## Overview of band gap and effective hole mass in crystals that contain boron

The following 7 crystals that contain boron were calculated with r2SCAN+rVV10 in VASP 6.6.1. The table gives their band gap and effective hole mass. Geometries come from a prior relaxation with r2SCAN. The column for mean atomic mass is derived from the formula of each crystal and involves no calculation.

```
crystal   structure  band gap (eV)  mean atomic mass (u)  hole mass (mₑ)
Al2B4PN5       C222            2.5                  16.5            0.67
Al3B5N8        P3m1            4.5                  15.4            0.92
Al5BN6         P3m1            4.7                  19.1            0.81
B6P5N            Cm            1.4                  19.5            0.30
AlB2N3        I-4m2            3.8                  15.1            0.75
Al2B4P5N       C222            0.6                  22.2            0.40
AlB4N5          R3m            3.4                  14.0            0.93
```

Across the table, Al5BN6 is at the top end of the band gap range with 4.7 eV, and Al2B4P5N is at the bottom end with 0.6 eV. Crystals with a larger band gap tend to have a larger effective hole mass as well, though not without exception. Compare Al5BN6 and AlB4N5: the band gap is 4.7 eV for Al5BN6 and 3.4 eV for AlB4N5, so Al5BN6 has the larger band gap. Its effective hole mass is nevertheless smaller, at 0.81 mₑ against 0.93 mₑ. Of the crystals listed, 3 contain phosphorus. Their mean band gap is 1.5 eV, while the others average 4.1 eV.